This table contains the Poisson's ratio, shear modulus and longitudinal speed of sound of 11 crystals of 5 elements. All values were obtained from calculations with PET-OMAD-S in UPET.

| crystal | Poisson's ratio | shear modulus (GPa) | longitudinal speed of sound (km/s) |
|---|---|---|---|
| Al7InSb2As2P4 (Cm) | 0.2851 | 33 | 5.53 |
| Al4GaIn5Sb8As2 (C2) | 0.2904 | 23 | 3.90 |
| TiSn3Te2Se2S4 (C2/m) | 0.2978 | 17 | 3.41 |
| AlIn3SbAsP2 (Cm) | 0.3022 | 26 | 4.35 |
| MgAg2SnTe3S (Cc) | 0.3461 | 13 | 3.19 |
| Ta4Nb2AsPC4 (Cm) | 0.3471 | 72 | 5.41 |
| K4Na4SiGe3As8 (C2) | 0.3525 | 8 | 3.17 |
| Mg2ZnCdSeS3 (Cm) | 0.3541 | 19 | 4.80 |
| Mg2Cd2HgSe4S (Pm) | 0.3744 | 14 | 3.67 |
| Cu2AgAuPd2Sn2 (Pm) | 0.3835 | 29 | 3.69 |
| Cd2Pb2TeSe2S (Pc) | 0.3960 | 10 | 2.75 |

On the whole, the shear modulus is higher where the longitudinal speed of sound is higher. Mg2ZnCdSeS3 departs from this tendency: its longitudinal speed of sound is higher than that of Cu2AgAuPd2Sn2 (4.80 km/s against 3.69 km/s), yet its shear modulus is lower (19 GPa against 29 GPa). A mean shear modulus of 44 GPa is found for the 3 crystals that contain phosphorus, compared with 17 GPa for the rest of the table.